Mean nearest-neighbour distance and formation energy for a set of crystals of space group P3m1 that contain sulfur

Using VASP with PBE+D3(BJ), the mean nearest-neighbour distance and formation energy were calculated for 7 crystals of space group P3m1 that contain sulfur, and the table below gives the values. Unlike the other columns, the mean atomic mass is not calculated but follows directly from the formula.

```
crystal	mean atomic mass (u)	mean nearest-neighbour distance (Å)	formation energy (eV/atom)
Re3WSe2S6	91	2.42	-0.4294
Ga2Tl2SeS3	90	2.51	-0.3685
Zn4Te2SeS	78	2.46	-0.5110
TiTeS	69	2.57	-1.0776
WMo3Se2S6	68	2.42	-0.9040
VSn3SeS7	59	2.54	-0.5563
VWMo2S8	57	2.39	-0.9884
```

In most cases, a crystal with a higher formation energy also has a higher mean atomic mass. Compared with TiTeS, VSn3SeS7 has the higher formation energy (-0.5563 eV/atom against -1.0776 eV/atom). Even so, its mean atomic mass is lower: 59 u against 69 u.